### Outward shift of the neighbours and maximum shift of a host atom of point defects in crystals that contain antimony: calculated values

For 20 point defects in crystals that contain antimony, the outward shift of the neighbours and maximum shift of a host atom given here were obtained from calculations with r2SCAN, performed in the unnamed code.

```
crystal      crystal structure                                                              defect  mean outward shift of neighbours (Å)  max. shift of a host atom (Å)
Al3Ga4Sb7                  R3m                   Sb-on-Ga antisite (site 4 of 4), cell of 42 atoms                                 0.270                            0.3
GaIn3SbP3                  R3m                                 Sb-on-Ga antisite, cell of 32 atoms                                 0.224                            0.4
NiSbO3                      R3                   Sb-on-Ni antisite (site 1 of 2), cell of 40 atoms                                 0.161                            0.5
Al2SbAs                   P3m1                   As-on-Al antisite (site 6 of 6), cell of 48 atoms                                 0.132                            0.2
InSbSe3                      –  Sb-on-Se antisite (next to 3 In and 3 Sb), sheet, cell of 35 atoms                                 0.072                            0.3
Mg3Sb2                   P-3m1                          Mg vacancy (6-fold site), cell of 44 atoms                                 0.013                            0.1
ScNiSb            half-Heusler                                 Ni-on-Sb antisite, cell of 24 atoms                                -0.012                            0.0
La2SbTe3                P4/nmm                   Sb-on-Te antisite (site 2 of 3), cell of 24 atoms                                -0.013                            0.0
Ca3Ag3SbAs2              P-62m                                 Ag-on-Ca antisite, cell of 27 atoms                                -0.039                            0.5
Hf2AgSb3                 P-4m2                                        Ag vacancy, cell of 23 atoms                                -0.054                            0.1
NiSbSe                   P2_13                                 Ni-on-Se antisite, cell of 24 atoms                                -0.061                            0.4
InBiSbAs                   R3m                                 As-on-In antisite, cell of 28 atoms                                -0.068                            0.2
In5Sb2P3                   R3m                    P-on-In antisite (site 5 of 5), cell of 30 atoms                                -0.119                            0.3
Ga4In2Sb5As                 Pm                          Sb vacancy (site 2 of 5), cell of 23 atoms                                -0.124                            0.5
Ga3InSb3As                Amm2                Ga vacancy (next to 2 As and 2 Sb), cell of 31 atoms                                -0.126                            0.3
GaInSbP                    R3m          Ga-on-In antisite (next to 1 P and 3 Sb), cell of 32 atoms                                -0.128                            0.2
SrZnSbF                 P4/nmm                                 Zn-on-Sb antisite, cell of 32 atoms                                -0.129                            0.2
In4SbAsP2                 Amm2                 In vacancy (next to 2 As and 2 P), cell of 31 atoms                                -0.199                            0.3
Ga4In3Sb6As                 Cm                          In vacancy (site 2 of 3), cell of 27 atoms                                -0.362                            0.6
AlIn5Sb2P4                P3m1                           P vacancy (site 1 of 4), cell of 35 atoms                                -0.426                            1.5
```

In the present set, the maximum shift of a host atom offers no clear indication of the outward shift of the neighbours. Taken as a group, the 10 crystals that contain indium reach a mean outward shift of the neighbours of -0.126 Å. The mean for the rest of the table is 0.027 Å.